Below are 7 crystals that contain aluminium. Their formation energy and band gap were computed at the r2SCAN level with GPAW. The calculations do not produce the mean atomic mass. That value is fixed by the composition of each crystal.

\begin{tabular}{lrrrr}
\hline
crystal & structure & formation energy (eV/atom) & band gap (eV) & mean atomic mass (u) \\
\hline
AlBiO3 & R3c & -2.2359 & 3.47 & 56.8 \\
Sc3AlN4 & Pmmm & -1.8982 & 0.61 & 27.2 \\
Al3InSe6 & Cm & -0.8634 & 1.13 & 67.0 \\
AlGa3S6 & R3 & -0.8073 & 1.57 & 42.9 \\
TiNbAlC & P-3m1 & -0.7402 & 0.00 & 44.9 \\
TiTaAl4 & Amm2 & -0.3866 & 0.00 & 56.1 \\
Al2In3AsP2N2 & Pm & -0.3336 & 0.00 & 56.3 \\
\hline
\end{tabular}

There is a general trend between the band gap and the formation energy. It is not strict, but a larger band gap mostly means a lower formation energy. An exception to the trend: AlGa3S6 has a larger band gap than Sc3AlN4 (1.57 eV against 0.61 eV), but a higher formation energy (-0.8073 eV/atom against -1.8982 eV/atom).